We calculated the band gaps of 11 crystals that contain indium with GLLB-SC, using GPAW. The results are summarized in the table. The structures used here come from an earlier relaxation with PBEsol. The mean atomic mass is not a result of the calculations. It follows directly from the formula. Whether every crystal here can be made is beyond what these calculations show. Some of them exist only on paper.

| crystal | mean atomic mass (u) | band gap (eV) |
|---|---|---|
| ScAlGaInO6 (R3) | 35 | 5.49 |
| Al3InP4 (Amm2) | 40 | 2.48 |
| Sc2InN3 (Cmcm) | 41 | 2.95 |
| InAlN2 (R3m) | 42 | 1.88 |
| GaInN2 (Pmc2_1) | 53 | 1.34 |
| Ga2InP3 (I-4m2) | 58 | 2.18 |
| AlIn2P3 (P3m1) | 58 | 2.33 |
| TaInO4 (I4_1/amd) | 60 | 4.96 |
| In2S3 (R-3c) | 65 | 1.68 |
| ScAlGa4In2Se12 (P1) | 76 | 1.32 |
| Ga2In2As3P (Fmm2) | 78 | 0.59 |

On the whole, the mean atomic mass and the band gap move in opposite directions: a higher mean atomic mass mostly goes with a smaller band gap. One exception is TaInO4. Its mean atomic mass of 60 u is higher than the 42 u of InAlN2, but its band gap, 4.96 eV, is larger than that of InAlN2, 1.88 eV. The band gap ranges from 0.59 eV for Ga2In2As3P to 5.49 eV for ScAlGaInO6.